### Point defects in crystals that contain barium and their outward shift of the neighbours, density of states near the Fermi level, defect formation energy and maximum shift of a host atom

Below are the outward shift of the neighbours, density of states near the Fermi level, defect formation energy and maximum shift of a host atom of 19 point defects in crystals that contain barium. All values come from PBE calculations run in the unnamed code.

\begin{tabular}{lrrrrrr}
\hline
crystal & crystal structure & defect & mean outward shift of neighbours (Å) & DOS within 0.4 eV of the Fermi level (states/eV per atom) & defect formation energy (eV) & max. shift of a host atom (Å) \\
\hline
BaEuSi4 & P-3m1 & Ba vacancy, cell of 23 atoms & -0.046 & 0.84 & 2.48 & 0.0 \\
BaSc4Si3 & P4/mmm & Sc vacancy, cell of 31 atoms & -0.064 & 0.81 & 1.94 & 0.3 \\
BaCuRuAs2 & I-4m2 & Ru-on-Cu antisite, cell of 25 atoms & -0.022 & 0.71 & -0.90 & 0.1 \\
Ba2YCu3O8 & P4/mmm & Cu vacancy (6-fold site), cell of 27 atoms & 0.159 & 0.70 & 4.04 & 0.3 \\
BaSrRu2O6 & Imm2 & O vacancy (site 1 of 3), cell of 29 atoms & -0.023 & 0.55 & 3.33 & 0.4 \\
BaPd2BiSb & Pmm2 & Ba vacancy (next to 6 Bi, 9 Pd and 3 Sb), cell of 29 atoms & -0.009 & 0.55 & 3.34 & 0.1 \\
BaCaAl4 & Pmmm & Al-on-Ca antisite, cell of 24 atoms & 0.242 & 0.51 & 1.81 & 0.9 \\
BaSrPd4As4 & C2/m & As vacancy (site 1 of 2), cell of 29 atoms & 0.423 & 0.47 & 1.35 & 0.6 \\
BaSrPt2Sb6 & Amm2 & Pt vacancy (site 2 of 2), cell of 29 atoms & 0.060 & 0.44 & 0.88 & 0.2 \\
BaPd2As2 & P4/mmm & As-on-Pd antisite, cell of 30 atoms & 0.165 & 0.40 & 1.18 & 0.2 \\
BaSi2 & CdI2 type & Si vacancy, cell of 53 atoms & -0.208 & 0.37 & 0.82 & 0.3 \\
BaAg2As2 & I4/mmm & As vacancy, cell of 24 atoms & -0.148 & 0.34 & 0.92 & 0.2 \\
Ba3Ti2TaO9 & P4/mmm & Ti vacancy, cell of 29 atoms & 0.154 & 0.34 & 9.14 & 0.2 \\
BaSrNb2O6 & P4/mmm & O vacancy (4-fold site), cell of 29 atoms & -0.011 & 0.33 & 6.20 & 0.1 \\
Ba3Sr3GaBiO2 & P-4m2 & Ba vacancy (14-fold site), cell of 29 atoms & 0.067 & 0.33 & 0.44 & 0.6 \\
Ba2TiTaO6 & P4/mmm & O vacancy (next to 1 Ta and 1 Ti), cell of 29 atoms & 0.038 & 0.31 & 6.26 & 0.0 \\
Ba2Hg3Pd7O14 & C2/m & O vacancy (site 5 of 5), cell of 25 atoms & -0.254 & 0.26 & 1.56 & 0.4 \\
Ba2NbFeO6 & Amm2 & O vacancy (next to 1 Nb), cell of 29 atoms & 0.117 & 0.22 & 3.56 & 0.2 \\
Ba2ZrNbO6 & P4/mmm & Ba vacancy, cell of 29 atoms & 0.075 & 0.09 & 2.56 & 0.1 \\
\hline
\end{tabular}

For outward shift of the neighbours, the range runs from -0.254 Å for the O vacancy in Ba2Hg3Pd7O14 up to 0.423 Å for the As vacancy in BaSrPd4As4. No clear connection between defect formation energy and outward shift of the neighbours appears in these results. Averaged over the 3 crystals that contain silicon, the outward shift of the neighbours is -0.106 Å, compared with 0.065 Å for all others. Here the defects carry no charge, and the energies assume exchange of atoms with the pure elements.